Below are the transverse speed of sound, maximum atomic spin moment, bulk modulus and elastic constant C11 of 6 crystals that contain iron. All values come from r2SCAN calculations run in the unnamed plane-wave code.

| crystal | transverse speed of sound (km/s) | max. spin moment of an atom (μB) | bulk modulus (GPa) | C11 (GPa) |
|---|---|---|---|---|
| Sr2FeRuO6 (Fm-3m) | 3.99 | 3.854 | 170.3 | 296 |
| FeCo (CsCl type) | 3.74 | 3.104 | 197.0 | 307 |
| FeCo2Ge (Heusler) | 3.41 | 3.143 | 211.1 | 300 |
| FeMo (CsCl type) | 2.82 | 2.576 | 200.1 | 260 |
| MnFePd6 (Fm-3m) | 2.49 | 4.159 | 175.3 | 229 |
| ScFeBi2O6 (R3) | 2.24 | 3.869 | 96.6 | 203 |

Among these crystals, MnFePd6 has the largest maximum atomic spin moment (4.159 μB) and FeMo the smallest (2.576 μB). Crystals with a larger maximum atomic spin moment mostly have a lower bulk modulus, though not in every case. For FeCo2Ge and FeCo, things go the other way: FeCo2Ge leads in maximum atomic spin moment with 3.143 μB against 3.104 μB, but its bulk modulus is higher, at 211.1 GPa compared with 197.0 GPa.